Calculated net spin moments per atom for crystals of space group Pnma

For 17 crystals of space group Pnma I give here the net spin moments per atom. The values come from my own calculations with PBEsol, run in GPAW. The column of mean atomic mass needs no calculation, since the formula fixes it.

```
crystal  mean atomic mass (u)  net moment per atom (μB)
FeSO4                      25                       0.7
VO2                        28                       0.3
MnO2                       29                       1.0
TiFeO3                     30                       0.8
FeB                        33                       0.6
YMnO3                      38                       0.8
MnS2                       40                       0.0
MnCoB                      42                       0.4
Fe3C                       45                       1.2
Fe2NiB                     45                       1.0
Co2NiB                     47                       0.6
Co3C                       47                       0.7
CrCoP                      47                       0.5
MnCoP                      48                       1.0
Co2Si                      49                       0.1
FeAs                       65                       0.0
MnCoBi                    108                       1.4
```

Knowing the net spin moment per atom of a crystal in this table tells little about its mean atomic mass.